The table lists the distance to the site's neighbours and gap between filled and empty levels of 6 sulfur-doped crystals, which I calculated with r2SCAN in the unnamed code.

```
crystal  crystal structure                     defect  mean distance to neighbours (Å)  gap between filled and empty levels (eV)
CdAs2               I4_122  S-doped, cell of 24 atoms                             2.60                                     0.000
Sc5InN6               P2/m  S-doped, cell of 24 atoms                             2.45                                     0.000
InCuTe2              I-42d  S-doped, cell of 32 atoms                             2.44                                     0.369
ScAlN2                C2/m  S-doped, cell of 48 atoms                             2.36                                     0.000
MgGeO3                 R-3  S-doped, cell of 40 atoms                             2.25                                     3.817
YVO4                I4_1/a  S-doped, cell of 24 atoms                             2.14                                     1.887
```

Broadly, the distance to the site's neighbours falls as the gap between filled and empty levels rises across the table, though not in every case. One exception is S-doped InCuTe2: its gap between filled and empty levels is larger than that of S-doped ScAlN2 (0.369 eV against 0.000 eV), yet its distance to the site's neighbours is larger (2.44 Å against 2.36 Å).